Work function and net spin moment per atom of films that contain cobalt

Here we give calculated work function and net spin moment per atom for 15 films that contain cobalt. All values come from PBEsol runs in GPAW 26.7.0. The structures had been relaxed beforehand with PBE.

| crystal | crystal structure | film | work function (eV) | net moment per atom (μB) |
|---|---|---|---|---|
| CoAu4(311) | – | 12 Å, Co at the surface | 5.2 | 0.409 |
| Fe2Co3Ru(110) | – | 12 Å, Ru at the surface | 5.0 | 2.048 |
| CoCu2(0001) | P-3m1 | 6.3 Å | 5.0 | 0.535 |
| CoPt(11-20) | R-3m | 8.1 Å | 5.0 | 1.168 |
| FeCoB2(100) | Pmn2_1 | 4.5 Å | 5.0 | 0.352 |
| Fe3Co5W2(010) | – | 10 Å, W at the surface | 4.9 | 1.321 |
| Co2Rh(010) | Immm | 3.6 Å | 4.6 | 1.651 |
| CoRh(11-20) | WC type | 9.3 Å | 4.6 | 1.337 |
| Mn2FeCo(110) | F-43m | 4.0 Å | 4.5 | 2.886 |
| FeCo(110) | CsCl type | 12.1 Å | 4.3 | 2.252 |
| Fe3Co(010) | Cmmm | 8.1 Å | 4.2 | 2.395 |
| AlCo(10-10) | R-3m | 5.5 Å | 4.2 | 0.429 |
| CoCu(11-20) | WC type | 7.5 Å | 3.9 | 0.856 |
| HfCoSi(110) | – | 8 Å, Co at the surface | 3.8 | 0.000 |
| Hf2Fe3Co5(110) | – | 10 Å, Hf at the surface | 3.8 | 1.347 |

In this set, the net spin moment per atom is largest for Mn2FeCo(110) (2.886 μB) and smallest for HfCoSi(110) (0.000 μB). Within this set, work function and net spin moment per atom appear unrelated. The 7 crystals that contain iron have a mean net spin moment per atom of 1.800 μB, the others 0.798 μB.